Band gaps for a set of crystals of space group R3m that contain selenium

Calculations with optB86b-vdW in VASP 6.6.1 were carried out for 9 crystals of space group R3m that contain selenium, and the resulting band gaps are tabulated below. The crystal structures had been relaxed with PBE+D3(BJ) before these calculations were made. No calculation is needed for the mean atomic mass, which is determined by the formula of each crystal.

| crystal | mean atomic mass (u) | band gap (eV) |
|---|---|---|
| InSbTe2Se | 114.2 | 0.000 |
| NbSeS | 68.0 | 0.000 |
| NbSe2 | 83.6 | 0.000 |
| Ga2TeSe | 86.5 | 0.247 |
| BiSbTeSe2 | 123.3 | 0.337 |
| MoSeS | 69.0 | 0.668 |
| MoSe2 | 84.6 | 0.718 |
| WSeS | 98.3 | 0.819 |
| YBiSe2S | 97.6 | 1.179 |

For the crystals listed here, the mean atomic mass cannot be predicted from the band gap in any clear way. The 4 crystals that contain sulfur have a mean band gap of 0.666 eV, whereas the mean for the others is 0.260 eV. Calculations of this kind do not show whether all of these crystals can be made, and some of them exist only on paper.